The table lists 10 films with (11-20) faces with their mean nearest-neighbour distance and surface energy. All values come from PET-MAD-S 1.6 calculations run in UPET 0.3.1.

\begin{tabular}{lrrrr}
\hline
crystal & crystal structure & film & mean nearest-neighbour distance (Å) & surface energy (J/m²) \\
\hline
InBP2(11-20) & P3m1 & 3.7 Å & 2.03 & 0.204 \\
CdPbS2(11-20) & R-3m & 4.0 Å & 2.56 & 0.248 \\
Cd3HgTe3Se(11-20) & R3m & 9.1 Å & 2.73 & 0.248 \\
ZnCdSe2(11-20) & P3m1 & 4.1 Å & 2.43 & 0.289 \\
InCuSe2(11-20) & P3m1 & 4.1 Å & 2.43 & 0.305 \\
GaInSb2(11-20) & P3m1 & 4.5 Å & 2.65 & 0.386 \\
Al3Ag(11-20) & P-6m2 & 10.1 Å & 2.74 & 1.043 \\
GaAlN2(11-20) & P3m1 & 9.4 Å & 1.86 & 2.176 \\
TaC(11-20) & WC type & 6.0 Å & 2.11 & 2.777 \\
RuMo(11-20) & WC type & 8.2 Å & 2.61 & 2.842 \\
\hline
\end{tabular}

Al3Ag(11-20) has the largest mean nearest-neighbour distance here, 2.74 Å. GaAlN2(11-20) has the smallest, 1.86 Å. Does the surface energy follow the mean nearest-neighbour distance? In this table, not in any clear way.